## Densities of states near the Fermi level across crystals of four elements

We look at 16 crystals of four elements. Their densities of states near the Fermi level were calculated with r2SCAN. The code was VASP. Before these calculations, the structures had been relaxed with PBEsol. The mean atomic mass is not a calculated result. It follows from the formula. Keep in mind that some of these crystals exist only on paper. The calculations do not show which ones can be made.

```
crystal      structure  mean atomic mass (u)  DOS within 0.2 eV of the Fermi level (states/eV per atom)
Ti4V2CN          P-3m1                  39.9                                                       1.02
ScZrNi3Ru3       P-4m2                  76.9                                                       0.92
ZrTiV2N4          Pmm2                  37.1                                                       0.59
Ti3Ta2CuRu4       P4mm                  97.3                                                       0.40
SrNiCuAs2        I-4m2                  71.9                                                       0.36
HfPtRuSi2        I-4m2                 106.2                                                       0.33
ZrTaPb2O6       P4/mmm                  78.3                                                       0.32
Ni3Pt3Si2Ge      I-4m2                  98.9                                                       0.30
BaNb2PbO6       P4/mmm                  62.6                                                       0.29
BaSrRu2O6         Imm2                  52.3                                                       0.24
BaTi2SnS6       P4/mmm                  54.4                                                       0.20
Pb2BiAsO6       P4/mmm                  79.4                                                       0.15
Si3Ge3Sn2C2        R3m                  56.4                                                       0.14
In4BSb2P3          R3m                  80.7                                                       0.13
Sr2VGaN4          P4mm                  44.0                                                       0.07
CdPbSeS           Pmm2                 107.7                                                       0.06
```

In this table, mean atomic mass and density of states near the Fermi level show no clear relation. ScZrNi3Ru3 and ZrTaPb2O6 have nearly the same mean atomic mass: 76.9 u and 78.3 u. Their density of states near the Fermi level differs clearly: 0.92 states/eV per atom against 0.32 states/eV per atom.